Listed here are 16 crystals that contain sodium, each with its maximum atomic spin moment, mean nearest-neighbour distance and density as calculated in VASP at the PBEsol level.

```
crystal            structure  max. spin moment of an atom (μB)  mean nearest-neighbour distance (Å)  density (g/cm³)
NaMnH3      cubic perovskite                             3.767                                 2.00            2.668
Na2MnO2                P-3m1                             3.845                                 2.18            3.100
NaVS2                   R-3m                             1.828                                 2.52            3.278
NaCrS2                 P-3m1                             2.879                                 2.51            3.301
Na2CuO2               I4/mmm                             0.363                                 1.99            3.389
Cs2NaVCl6              Fm-3m                             1.836                                 2.66            3.429
NaPrS2                  R-3m                             1.899                                 2.83            4.035
NaMnO2                  P2/c                             3.432                                 2.01            4.293
NaTiSe2                 R-3m                             0.415                                 2.67            4.683
NaCoO2                  Pmmn                             0.565                                 1.95            4.954
Na2CoNiO4               C2/m                             0.813                                 2.01            4.968
Na2LaNdO4              I-4m2                             2.830                                 2.38            5.280
NaGdTi2O6              I-42m                             6.778                                 2.04            5.599
NaMo2O4             I4_1/amd                             1.301                                 2.09            5.752
NaScMn4As4              C2/m                             1.917                                 2.46            6.276
NaFeBi2O6                 R3                             3.834                                 2.09            7.311
```

The maximum atomic spin moment does not follow the density in any recognisable pattern across this set. Looking at the maximum atomic spin moment, the values span from 0.363 μB for Na2CuO2 to 6.778 μB for NaGdTi2O6.